Calculated gap between filled and empty levels and substitution energy of selenium-doped crystals that contain sulfur

Listed here are 11 selenium-doped crystals that contain sulfur together with their gap between filled and empty levels and substitution energy. All values were obtained from PBE+D3(BJ) calculations carried out in GPAW 26.7.0.

| crystal | crystal structure | defect | gap between filled and empty levels (eV) | substitution energy (eV) |
|---|---|---|---|---|
| Ga2CS | R3m | Se-doped, cell of 28 atoms | 0.909 | 0.59 |
| ZrHfS4 | P-3m1 | Se-doped, cell of 24 atoms | 0.655 | 0.56 |
| ZrS2 | CdI2 type | Se-doped, cell of 27 atoms | 0.600 | 0.52 |
| WMoTeS3 | P3m1 | Se-doped, cell of 36 atoms | 0.000 | 0.40 |
| HfSnS4 | P3m1 | Se-doped, cell of 24 atoms | 1.008 | 0.34 |
| ZrSnS4 | P-3m1 | Se-doped, cell of 36 atoms | 0.808 | 0.32 |
| MoSnS4 | P-6m2 | Se-doped, cell of 24 atoms | 0.078 | 0.28 |
| BiSBr | Pnma | Se-doped, cell of 24 atoms | 1.829 | 0.27 |
| BiSI | Pnma | Se-doped, cell of 24 atoms | 1.627 | 0.23 |
| Bi4Te3S3 | R3m | Se-doped, cell of 30 atoms | 0.300 | 0.22 |
| Sb2Te2S | P3m1 | Se-doped, cell of 45 atoms | 0.000 | 0.07 |

At 0.59 eV, Se-doped Ga2CS has the highest substitution energy in the table, and Se-doped Sb2Te2S, at 0.07 eV, has the lowest. No clear relation between the substitution energy and the gap between filled and empty levels is apparent in this table. All defects considered are neutral. Their energies are given for atoms exchanged with the pure elements.